## Results for films with (110) faces that contain tellurium: ionisation energy, electron affinity and band gap

We calculate ionisation energy, electron affinity and band gap for 9 films with (110) faces that contain tellurium with PBE, using VASP, and list them below. Structure relaxation precedes these calculations and uses PBEsol.

```
crystal         crystal structure                    film  ionisation energy (eV)  electron affinity (eV)  band gap (eV)
CdTe(110)             zinc blende                   9.2 Å                    5.24                    3.74           1.50
SiTe2(110)                  I-42d                  11.1 Å                    5.42                    4.45           0.97
HgTe(110)             zinc blende                   4.6 Å                    4.94                    3.65           1.30
InCuTe2(110)                I-42d                   8.7 Å                    4.67                    3.86           0.82
CaMgTe2(110)                    –  9 Å, Mg at the surface                    5.07                    4.15           0.93
Ge2Sb2Te5(110)                P-1                  10.1 Å                    4.63                    4.38           0.25
SrTe(110)               rock salt                  14.0 Å                    4.15                    2.65           1.50
CaTe(110)                       –  9 Å, Ca at the surface                    4.41                    2.83           1.58
ZnTe(110)             zinc blende                  12.9 Å                    5.10                    3.37           1.73
```

The largest band gap belongs to ZnTe(110) (1.73 eV), the smallest to Ge2Sb2Te5(110) (0.25 eV). A larger band gap mostly comes with a smaller electron affinity. Compare SiTe2(110) with InCuTe2(110): the band gap of SiTe2(110) is larger at 0.97 eV (against 0.82 eV), but its electron affinity of 4.45 eV is larger than the 3.86 eV of InCuTe2(110).